On the work function and density of states near the Fermi level of films with (0001) faces

The table below lists the work function and density of states near the Fermi level of 16 films with (0001) faces, all calculated at the r2SCAN level with VASP. The calculations start from structures that had been relaxed with PBE.

| crystal | crystal structure | film | work function (eV) | DOS within 0.2 eV of the Fermi level (states/eV per atom) |
|---|---|---|---|---|
| Mn3Sn(0001) | P6_3/mmc | 4.3 Å | 4.22 | 0.79 |
| Lu(0001) | – | 11 Å, Lu at the surface | 3.45 | 2.30 |
| NbGe2(0001) | P6_222 | 4.5 Å | 4.33 | 0.68 |
| Ru(0001) | – | 9 Å, Ru at the surface | 5.01 | 1.22 |
| Pd2Rh(0001) | CdI2 type | 6.7 Å | 5.07 | 1.94 |
| Li3Al2(0001) | R-3m | 9.4 Å | 4.24 | 0.41 |
| GeSn(0001) | R-3m | 21.5 Å, H-capped | 4.61 | 0.02 |
| In3Ni2(0001) | P-3m1 | 16.1 Å | 4.30 | 0.37 |
| WMo3(0001) | R-3m | 5.5 Å | 4.07 | 0.96 |
| Nb3Te4(0001) | P6_3/m | 5.5 Å | 4.53 | 0.46 |
| Ti(0001) | – | 14 Å, Ti at the surface | 4.54 | 1.36 |
| Al3In2(0001) | – | 12 Å, In at the surface | 3.68 | 0.45 |
| RuMo(0001) | – | 9 Å, Mo at the surface | 5.04 | 0.86 |
| Zr(0001) | hcp | 7.8 Å | 4.26 | 1.74 |
| HfPd3(0001) | P6_3/mmc | 7.0 Å | 4.95 | 0.36 |
| Mn3Ir(0001) | – | 8 Å, Mn at the surface | 4.99 | 1.15 |

- No crystal in the table exceeds Lu(0001) in density of states near the Fermi level (2.30 states/eV per atom), and none falls below GeSn(0001) (0.02 states/eV per atom).
- Knowing the work function of a crystal in this set would tell one little about its density of states near the Fermi level.
- Consider Pd2Rh(0001) and RuMo(0001). Their work functions are nearly equal, 5.07 eV against 5.04 eV, whereas their densities of states near the Fermi level, 1.94 states/eV per atom against 0.86 states/eV per atom, are not.